Table of density of states near the Fermi level and net spin moment per atom: crystals of two elements

For 12 crystals of two elements we have calculated the density of states near the Fermi level and net spin moment per atom with WC, and the runs were done in FLEUR. The results are tabulated below. These runs used structures relaxed previously with PBE.

```
crystal   structure  DOS within 0.2 eV of the Fermi level (states/eV per atom)  net moment per atom (μB)
MnAl         P4/mmm                                                       0.55                       1.2
RuH3           R-3c                                                       0.54                       0.0
CoRu      CsCl type                                                       1.74                       0.8
Mg2Co     CdI2 type                                                       0.75                       0.4
VC          WC type                                                       0.87                       0.3
Ni3Pt5         Cmm2                                                       1.61                       0.5
CrPb      NiAs type                                                       0.84                       1.7
VPt3     Cu3Au type                                                       1.14                       0.3
FeNi           C2/m                                                       0.88                       1.6
NiCu           R-3m                                                       0.91                       0.0
FeNi3    Cu3Au type                                                       0.76                       1.2
CoGe2     CdI2 type                                                       0.71                       0.0
```

The highest density of states near the Fermi level in the table belongs to CoRu (1.74 states/eV per atom), and the lowest to RuH3 (0.54 states/eV per atom). No obvious pattern links the density of states near the Fermi level of these crystals to their net spin moment per atom. Nearly matching density of states near the Fermi level values, 0.75 states/eV per atom for Mg2Co and 0.76 states/eV per atom for FeNi3, sit alongside a clear difference in net spin moment per atom, 0.4 μB against 1.2 μB.